Calculations with r2SCAN in VASP were carried out for 16 crystals that contain fluorine, and the resulting maximum atomic spin moments are collected below. The crystal structures had been relaxed beforehand with PBE+U. Unlike the other values, the mean atomic mass was not calculated but taken from the formula.

| crystal | max. spin moment of an atom (μB) | mean atomic mass (u) |
|---|---|---|
| CrCu4F7 (R3m) | 2.9 | 36.60 |
| LiMnHgF6 (C2/c) | 3.7 | 41.83 |
| K2VF7 (Pmmn) | 0.0 | 26.21 |
| Li2CoNiF6 (R-3) | 2.7 | 24.55 |
| Cs2MnCrF10 (Pmc2_1) | 2.8 | 40.20 |
| RbBe3CoF9 (P-6c2) | 2.8 | 24.46 |
| SrMn2F10 (Pc) | 2.8 | 29.81 |
| Rb3KMn2F12 (P-4m2) | 2.8 | 35.19 |
| KTi2FeF11 (C2/m) | 3.8 | 26.64 |
| RbBe3NiF9 (P-6c2) | 1.8 | 24.44 |
| V2ZnAg2F14 (C2/m) | 0.9 | 34.16 |
| Na2LuCoF7 (Imma) | 2.8 | 37.53 |
| Zr2NiCu2F14 (C2/m) | 1.8 | 33.38 |
| CaFeAgF6 (P-31c) | 4.3 | 35.31 |
| K4CaNi3F12 (Cmmm) | 1.8 | 30.03 |
| NiAuF4 (Cmmm) | 1.7 | 55.28 |

For the crystals listed, the mean atomic mass shows no clear dependence on the maximum atomic spin moment. Values of the maximum atomic spin moment range from 0.0 μB for K2VF7 to 4.3 μB for CaFeAgF6.